For 15 crystals that contain boron I calculated the effective hole mass, elastic constant C33 and Debye temperature with GFN1-xTB, using tblite. The results are in the table.

| crystal | structure | hole mass (mₑ) | C33 (GPa) | elastic Debye temperature (K) |
|---|---|---|---|---|
| AlB4As4N | R3m | 0.32 | 329.2 | 640 |
| B6As5N | P31m | 0.33 | 461.4 | 766 |
| B5As2P3 | R3m | 0.22 | 367.9 | 820 |
| B4AsP3 | I-42m | 0.23 | 296.4 | 866 |
| BP | wurtzite | 0.29 | 417.4 | 985 |
| B3P2N | P3m1 | 0.37 | 542.1 | 1052 |
| B5P3N2 | R3m | 0.32 | 533.3 | 1091 |
| B4P3N | P6_3mc | 0.40 | 516.7 | 1109 |
| B2PN | R3m | 0.32 | 579.8 | 1176 |
| B2PN | P3m1 | 0.37 | 621.4 | 1187 |
| GaB4N5 | R3m | 2.78 | 625.8 | 1214 |
| B2PN | I-42d | 1.39 | 442.6 | 1280 |
| AlB4N5 | R3m | 2.80 | 652.4 | 1368 |
| B6PN5 | R3 | 1.33 | 796.6 | 1559 |
| BN | wurtzite | 0.97 | 1041.3 | 1840 |

In terms of effective hole mass, AlB4N5 was at the top with 2.80 mₑ and B5As2P3 at the bottom with 0.22 mₑ. There was a general tendency for a larger effective hole mass to go with a higher Debye temperature. One exception was AlB4As4N: its effective hole mass was larger than that of B4AsP3 (0.32 mₑ against 0.23 mₑ), yet its Debye temperature was lower (640 K against 866 K). Another exception was B6As5N. Its effective hole mass of 0.33 mₑ was larger than the 0.29 mₑ of BP, but its Debye temperature, 766 K, was lower than the 985 K of BP. The 10 crystals that contain phosphorus had a mean effective hole mass of 0.52 mₑ, against 1.44 mₑ for the rest.